The table below lists the distance to the site's neighbours and change in volume per atom of 17 point defects in crystals that contain indium. All values were calculated with PBE using the unnamed plane-wave code.

```
crystal     crystal structure                                             defect  mean distance to neighbours (Å)  change in volume (%)
In                        hcp                          V-doped, cell of 36 atoms                            3.261                 -1.94
LuInAu2               Heusler                         Zn-doped, cell of 32 atoms                            3.013                 -0.31
InMo3Te3               P6_3/m                                           8.33% Se                            2.667                 -0.30
In7Sb3As4                  C2                         Cd-doped, cell of 28 atoms                            2.724                 -0.28
GaInAg2O4               P-6m2                                            12.5% N                            2.069                  0.34
InTlP2                     Cm  5.56% Ge, −2% biaxial strain in the (11-20) plane                            2.630                  0.55
In4Sb3As                P-43m                         Sn-doped, cell of 32 atoms                            2.850                  0.67
GaInBAs3                 P3m1                         Sn-doped, cell of 24 atoms                            2.491                  1.01
Sc4AlInN6                C2/m                         Cd-doped, cell of 24 atoms                            2.335                  1.40
AlInBiAs                  R3m                         Se-doped, cell of 28 atoms                            2.771                  1.46
GaIn3As4                  R3m                         Sn-doped, cell of 32 atoms                            2.714                  1.49
Sc3In2N5                 C2/m                         Pb-doped, cell of 30 atoms                            2.425                  2.02
AlIn5As6                   Cm                                           8.33% Sn                            2.765                  2.26
GaInCdSe4                 I-4                         Pb-doped, cell of 35 atoms                            2.825                  2.86
In3AsP2                  P3m1                         Sb-doped, cell of 24 atoms                            2.791                  3.03
In6SbAs2P3               P31m                                           16.7% Pb                            2.836                  3.74
ScInN2                 P4/mmm                          S-doped, cell of 32 atoms                            2.513                  3.82
```

Of all the crystals listed, S-doped ScInN2 has the largest change in volume per atom, at 3.82 %. The smallest change in volume per atom belongs to V-doped In, at -1.94 %. For these crystals the distance to the site's neighbours does not follow the change in volume per atom in any clear way.